### Table of minimum direct gap and ionisation energy: films that contain hydrogen

This table holds calculated minimum direct gap and ionisation energy for 11 films that contain hydrogen. The method is HSE06, and the program is VASP 6.6.1. Structural relaxation used a different method, PBE.

| crystal | crystal structure | film | minimum direct gap (eV) | ionisation energy (eV) |
|---|---|---|---|---|
| Sr4HN2F(11-20) | – | 8 Å, H at the surface | 1.473 | 2.80 |
| Ca2HN(11-20) | P-3m1 | 7.0 Å | 1.513 | 2.85 |
| Li2PdH4(101) | I4/mmm | 14.7 Å | 3.032 | 6.29 |
| Sr2H3I(11-20) | P-3m1 | 10.6 Å | 3.098 | 4.15 |
| CsH(110) | CsCl type | 16.3 Å | 3.483 | 3.47 |
| Sr3H4Br2(111) | – | 10 Å, Br at the surface | 4.434 | 7.32 |
| Sr3H4Cl2(111) | – | 10 Å, Cl at the surface | 4.506 | 7.08 |
| Li2HIO(001) | Pnma | 13.2 Å | 4.772 | 6.52 |
| AlHO2(110) | Pnma | 6.9 Å | 5.091 | 7.16 |
| BaHCl(100) | P4/nmm | 4.4 Å | 5.229 | 6.43 |
| Sr3H2F4(111) | – | 10 Å, H at the surface | 5.916 | 6.40 |

The minimum direct gap is largest for Sr3H2F4(111), at 5.916 eV, and smallest for Sr4HN2F(11-20), at 1.473 eV. Crystals with a larger minimum direct gap mostly have a higher ionisation energy as well. Compare Sr3H2F4(111) with Sr3H4Br2(111). With 5.916 eV, Sr3H2F4(111) has the larger minimum direct gap (against 4.434 eV), yet its ionisation energy of 6.40 eV is lower than the 7.32 eV of Sr3H4Br2(111).